Calculated density and mean nearest-neighbour distance of crystals of space group C2/m that contain platinum

For 9 crystals of space group C2/m that contain platinum, the density and mean nearest-neighbour distance come from calculations with EAM in LAMMPS. The table collects them. The mean atomic mass is not a result of the calculations. It follows from the formula.

```
crystal    mean atomic mass (u)  density (g/cm³)  mean nearest-neighbour distance (Å)
Fe3Ni8Pt                  69.35           10.287                                2.490
Fe4Ni3Pt                  74.32           10.782                                2.498
Ni7Pt                     75.74           11.338                                2.475
Co3Ni3Pt2                 92.88           13.196                                2.542
Fe2PdPt                  103.30           13.334                                2.608
FePt                     125.46           16.387                                2.525
PdPt                     150.75           16.987                                2.725
AgPt4                    177.64           19.570                                2.742
AuPd2Pt12                183.38           20.159                                2.759
```

Ranking the crystals by mean atomic mass gives the same list as ranking them by density. The mean density is 11.401 g/cm³ for the 4 crystals that contain nickel, and 17.287 g/cm³ for the others.